The values in the table are not measured but calculated: surface energy and mean nearest-neighbour distance for 13 films that contain silicon, obtained with MACE-MPA-0 in MACE.

| crystal | crystal structure | film | surface energy (J/m²) | mean nearest-neighbour distance (Å) |
|---|---|---|---|---|
| MoSiC2(11-20) | P6_3mc | 7.8 Å | 2.128 | 1.891 |
| Si2GeC(11-20) | R3m | 6.7 Å | 0.733 | 2.012 |
| Ni2Si(111) | antifluorite | 12.1 Å | 1.425 | 2.275 |
| BeCo2Si(110) | Heusler | 7.5 Å | 2.149 | 2.275 |
| Co2Si(100) | Pnma | 9.6 Å | 2.348 | 2.309 |
| NiPdSi2(001) | P2_1/m | 11.8 Å | 1.560 | 2.323 |
| PdPtSi2(100) | Pmn2_1 | 7.1 Å | 1.432 | 2.408 |
| ZrTiSi2(100) | Pmn2_1 | 5.6 Å | 1.876 | 2.509 |
| TiVSi3Ge(100) | C2 | 4.2 Å | 1.441 | 2.521 |
| HfPtSi(110) | Pnma | 8.3 Å | 2.000 | 2.526 |
| W3MoSi8(010) | Cmmm | 11.7 Å | 2.242 | 2.569 |
| LiAlSi(001) | P4/nmm | 6.6 Å | 0.441 | 2.670 |
| CaAlSi(11-20) | P-6m2 | 8.4 Å | 0.956 | 2.681 |

The mean nearest-neighbour distance ranges from 1.891 Å for MoSiC2(11-20) up to 2.681 Å for CaAlSi(11-20). If we sort the crystals by mean nearest-neighbour distance, the surface energy goes up and down without a clear pattern.